The following table gives calculated values for 6 point defects in crystals that contain zirconium. The distance to the site's neighbours and change in volume per atom were computed with PET-OMat-S, and all runs were performed with UPET 0.3.1.

| crystal | crystal structure | defect | mean distance to neighbours (Å) | change in volume (%) |
|---|---|---|---|---|
| ZrO2 | I4_1/amd | N-doped, cell of 30 atoms | 2.0845 | 0.35 |
| ZrTaNb2N4 | P3m1 | V-doped, cell of 32 atoms | 2.1753 | -1.05 |
| ZrTiO4 | P2/c | Hf-doped, cell of 24 atoms | 2.2323 | -0.31 |
| Zr2Hf3N5 | C2/m | 10% O | 2.3564 | 0.20 |
| ZrHfN2 | C2/m | 12.5% O | 2.3588 | 0.27 |
| Zr2Ni | I4/mcm | 25% Cu, +1.2% biaxial strain in the (001) plane | 2.7522 | 0.19 |

For these crystals, distance to the site's neighbours and change in volume per atom appear to vary independently of each other. The largest distance to the site's neighbours in the table belongs to Zr2Ni with 25% Cu (2.7522 Å), the smallest to N-doped ZrO2 (2.0845 Å).